**Crystals of three elements: bulk modulus, density and volume per atom**

This table gives 10 crystals of three elements and their bulk modulus, density and volume per atom. All values come from PBEsol calculations run in GPAW.

```
crystal   structure  bulk modulus (GPa)  density (g/cm³)  volume per atom (Å³)
Al2CuIr       P-6m2               160.8              9.3                 13.84
Mg2AgAu      P4/mmm                83.8              8.4                 17.43
Hg4Te3Se      P-43m                44.4              7.9                 33.09
Al2NiRh      P4/mmm               189.4              7.1                 12.57
AlInAs2      P4/mmm                81.1              5.9                 20.48
Ti3VN4        Pm-3m               315.6              5.7                  9.15
AlCuO2         R-3m               190.7              5.1                 10.02
Si2Ge3Sn         Cm                70.7              4.6                 23.63
CaAl2Se4        I-4                29.2              3.8                 25.28
CsAlF4        I-4m2                17.1              3.4                 19.26
```

The volume per atom of Hg4Te3Se is 33.09 Å³. This is the largest value in the table. The volume per atom of Ti3VN4 is the smallest, at 9.15 Å³. Most crystals with a higher bulk modulus show a smaller volume per atom. The tendency does not hold for Hg4Te3Se and CsAlF4. The bulk modulus of Hg4Te3Se is higher: 44.4 GPa against 17.1 GPa. But its volume per atom is larger: 33.09 Å³ against 19.26 Å³.